You'll find 16 crystals that contain zinc listed below together with their transverse speed of sound, effective electron mass and Poisson's ratio, each calculated with r2SCAN using the unnamed code.

| crystal | transverse speed of sound (km/s) | electron mass (mₑ) | Poisson's ratio |
|---|---|---|---|
| Zn4TeSe2S (I-42m) | 2.4 | 0.136 | 0.30 |
| ZnIn2O4 (spinel) | 3.1 | 0.214 | 0.32 |
| ZnGa2CdCu2S6 (P1) | 2.7 | 0.163 | 0.32 |
| MgZnCdO3 (P3m1) | 2.3 | 0.267 | 0.39 |
| Zn2SeS (P-4m2) | 2.6 | 0.162 | 0.30 |
| ZnAg2SiSe4 (I-4) | 1.7 | 0.138 | 0.37 |
| ZnHgS2 (P6_3mc) | 1.9 | 0.105 | 0.35 |
| MgZnHgTe3 (P3m1) | 1.7 | 0.077 | 0.33 |
| MgZn2CdO4 (Amm2) | 2.4 | 0.231 | 0.39 |
| Zn3TeS2 (P3m1) | 2.5 | 0.169 | 0.29 |
| ZnO (rock salt) | 3.3 | 0.217 | 0.33 |
| Mg2ZnCd2HgTe6 (C2) | 1.7 | 0.123 | 0.33 |
| MgHf2ZnO6 (R3) | 2.9 | 0.439 | 0.33 |
| Mg2ZnCdO4 (P4/mmm) | 3.9 | 0.242 | 0.28 |
| ZnSnO3 (C2/m) | 2.8 | 0.217 | 0.34 |
| ZnAlPSe (R3m) | 3.2 | 0.359 | 0.28 |

Of all the crystals here, MgHf2ZnO6 has the largest effective electron mass (0.439 mₑ) and MgZnHgTe3 the smallest (0.077 mₑ). The table suggests that the transverse speed of sound tends to be higher in crystals whose effective electron mass is larger, at least as a rule. MgZnCdO3 has a larger effective electron mass than ZnIn2O4 (0.267 mₑ against 0.214 mₑ), but its transverse speed of sound, 2.3 km/s, is lower than that of ZnIn2O4, 3.1 km/s. Comparing MgZn2CdO4 with ZnGa2CdCu2S6 turns up another exception. The effective electron mass of MgZn2CdO4 is larger at 0.231 mₑ, against 0.163 mₑ for ZnGa2CdCu2S6, whereas its transverse speed of sound is lower, at 2.4 km/s against 2.7 km/s. The mean effective electron mass is 0.102 mₑ for the 3 crystals that contain mercury and 0.227 mₑ for all the others.